## Table of mean nearest-neighbour distance and surface energy for films with (001) faces that contain nickel

Calculated values of mean nearest-neighbour distance and surface energy are tabulated for 9 films with (001) faces that contain nickel. The method is PET-OMat-S and the program UPET 0.3.1.

```
crystal	crystal structure	film	mean nearest-neighbour distance (Å)	surface energy (J/m²)
Fe2Ni(001)	I4/mmm	5.5 Å	2.476	2.541
Ni4Pd(001)	C2/m	10.6 Å	2.457	2.448
Ni2Cu3(001)	Immm	12.7 Å	2.451	2.421
CoNi4(001)	C2/m	10.5 Å	2.427	2.429
CoNiAs2(001)	Pnnm	3.6 Å	2.323	0.544
CoNi2Si6(001)	Immm	11.3 Å	2.313	1.309
Ni2Si(001)	Pnma	10.5 Å	2.300	2.118
CoNiSiGe(001)	P2_1	9.0 Å	2.290	1.317
CoNiSi2(001)	P2_1	4.4 Å	2.289	1.272
```

Where the mean nearest-neighbour distance is larger, the surface energy is mostly higher too. CoNiAs2(001) and CoNiSiGe(001) go against this: CoNiAs2(001) has the larger mean nearest-neighbour distance (2.323 Å against 2.290 Å), yet its surface energy is lower (0.544 J/m² against 1.317 J/m²). Splitting the table, the 5 crystals that contain cobalt average 1.374 J/m² in surface energy, while the others average 2.382 J/m². Fe2Ni(001) has the highest surface energy in the table (2.541 J/m²) and CoNiAs2(001) the lowest (0.544 J/m²).